In this table, 10 point defects in crystals that contain oxygen appear with their gap between filled and empty levels and maximum atomic spin moment. None of the numbers were measured. All were calculated with r2SCAN0 in VASP. For the crystal structures, a prior relaxation with r2SCAN was used.

| crystal | crystal structure | defect | gap between filled and empty levels (eV) | max. spin moment of an atom (μB) |
|---|---|---|---|---|
| MgZnO2 | R3m | Zn vacancy, cell of 27 atoms | 0.000 | 0.38 |
| ZrTi3O8 | P2/m | O vacancy (site 2 of 4), cell of 47 atoms | 1.663 | 0.72 |
| Cr2CoO4 | spinel | O vacancy, cell of 27 atoms | 3.274 | 2.93 |
| Mg2ZnO3 | P-3m1 | Zn vacancy, cell of 23 atoms | 0.000 | 0.26 |
| MnNiHO3 | Cmc2_1 | Mn vacancy, cell of 23 atoms | 2.600 | 3.09 |
| K3NbO8 | I-42m | K vacancy (8-fold site), cell of 23 atoms | 0.000 | 0.12 |
| LiNbO3 | R3c | Ni-doped, cell of 40 atoms | 0.000 | 1.73 |
| Li4Nb3Mn3Te2O16 | Cm | Li vacancy (site 1 of 4), cell of 27 atoms | 3.308 | 4.58 |
| BaCu2O2 | I4_1/amd | Cs-doped, cell of 30 atoms | 1.314 | 0.22 |
| TiNiO3 | R-3 | Nb-doped, cell of 40 atoms | 0.000 | 1.76 |

Crystals with a larger gap between filled and empty levels mostly have a larger maximum atomic spin moment as well, though the rule does not hold for every pair. Not every pair follows this. Cs-doped BaCu2O2 has a larger gap between filled and empty levels than Ni-doped LiNbO3, 1.314 eV against 0.000 eV, yet its maximum atomic spin moment is smaller: 0.22 μB against 1.73 μB. Likewise, the O vacancy in ZrTi3O8 has a larger gap between filled and empty levels than Nb-doped TiNiO3 (1.663 eV and 0.000 eV, respectively), while its maximum atomic spin moment is smaller than that of Nb-doped TiNiO3 (0.72 μB against 1.76 μB).